### Maximum shift of a host atom and defect formation energy in a set of point defects in crystals that contain scandium

We calculated the maximum shift of a host atom and defect formation energy of 10 point defects in crystals that contain scandium with PBEsol, using VASP 6.6.1. The results are summarized in the table.

\begin{tabular}{lrrrr}
\hline
crystal & crystal structure & defect & max. shift of a host atom (Å) & defect formation energy (eV) \\
\hline
ScInSi2O7 & C2 & Si vacancy, cell of 32 atoms & 1.302 & 15.4 \\
YScO3 & C2/m & Y vacancy, cell of 29 atoms & 0.518 & 13.2 \\
Sc2AlGaS6 & R3 & Sc vacancy (site 2 of 2), cell of 29 atoms & 0.253 & 8.3 \\
YSc4N5 & C2/m & Sc vacancy (site 2 of 2), cell of 29 atoms & 0.226 & 9.6 \\
YSc2In3N6 & P3m1 & In vacancy (site 1 of 3), cell of 35 atoms & 0.188 & 4.9 \\
YScN2 & P4/mmm & N vacancy (next to 4 Sc and 2 Y), cell of 31 atoms & 0.142 & 3.2 \\
Sc5InN6 & C2/m & N vacancy (next to 2 In and 4 Sc), cell of 35 atoms & 0.130 & 2.3 \\
YSc2N3 & P2/m & N vacancy (site 3 of 4), cell of 23 atoms & 0.119 & 3.5 \\
Sc2AlIn2N5 & R3m & In-on-Al antisite, cell of 40 atoms & 0.115 & 2.9 \\
Sc3SnC & Pm-3m & Sn vacancy, cell of 34 atoms & 0.037 & 4.9 \\
\hline
\end{tabular}

As a rule, the defect formation energy is higher where the maximum shift of a host atom is larger, though the trend is not strict. For the N vacancy in Sc5InN6 and the Sn vacancy in Sc3SnC, the relation is reversed. The maximum shift of a host atom of the N vacancy in Sc5InN6 is larger (0.130 Å against 0.037 Å), but its defect formation energy is lower (2.3 eV against 4.9 eV). Among these crystals, the Si vacancy in ScInSi2O7 has the highest defect formation energy (15.4 eV) and the N vacancy in Sc5InN6 the lowest (2.3 eV). Defect energies are given for neutral defects, with atoms exchanged with the pure elements.